### On the Fermi velocity, density and volume per atom of crystals with the half-Heusler structure

For 10 crystals with the half-Heusler structure I calculated the Fermi velocity, density and volume per atom with optB86b-vdW, using VASP 6.6.1, and the following table sets out the results. The mean atomic mass is taken from the formula, so it is not a calculated result like the rest of the table.

\begin{tabular}{lrrrr}
\hline
crystal & mean Fermi velocity (×10⁵ m/s) & density (g/cm³) & mean atomic mass (u) & volume per atom (Å³) \\
\hline
YHF & 4.37 & 4.64 & 36.30 & 12.99 \\
AlGaCo & 5.64 & 5.83 & 51.88 & 14.79 \\
AlGaCu & 11.56 & 5.59 & 53.42 & 15.86 \\
MnCuSb & 5.38 & 7.27 & 80.08 & 18.29 \\
MnPdSb & 7.75 & 8.01 & 94.37 & 19.56 \\
MgMnBi & 2.42 & 6.88 & 96.07 & 23.18 \\
MgNiBi & 6.62 & 8.05 & 97.33 & 20.07 \\
AlGaAu & 11.22 & 8.76 & 97.89 & 18.55 \\
MgCuBi & 7.96 & 7.59 & 98.94 & 21.65 \\
MnPtSb & 7.41 & 10.42 & 123.93 & 19.75 \\
\hline
\end{tabular}

I find the largest volume per atom for MgMnBi, at 23.18 Å³, and the smallest for YHF, at 12.99 Å³. Where the mean atomic mass is higher, the volume per atom is mostly larger as well. Not every pair fits. For MnPtSb and MgMnBi the mean atomic mass is 123.93 u and 96.07 u, the volume per atom 19.75 Å³ and 23.18 Å³, so MnPtSb has the smaller volume per atom in spite of its higher mean atomic mass. If I average the volume per atom over the 3 crystals that contain magnesium, I get 21.63 Å³. For the rest the mean is 17.11 Å³.